### Results for crystals of space group R3m: band gaps

The table lists the band gaps of 7 crystals of space group R3m, calculated with RPBE in PySCF. The crystal structures had been relaxed with PBE before these calculations. Mean atomic masses were taken from the chemical formulas, not from the calculations.

| crystal | mean atomic mass (u) | band gap (eV) |
|---|---|---|
| Si3Ge | 39.22 | 0.65 |
| CdPbTeS | 119.82 | 0.31 |
| Si3Sn | 50.74 | 0.28 |
| SiGe3 | 61.49 | 0.24 |
| SiPb3 | 162.42 | 0.00 |
| Si3C | 24.07 | 0.00 |
| In2SbP | 95.59 | 0.00 |

In this set, the mean atomic mass did not follow the band gap in any clear way.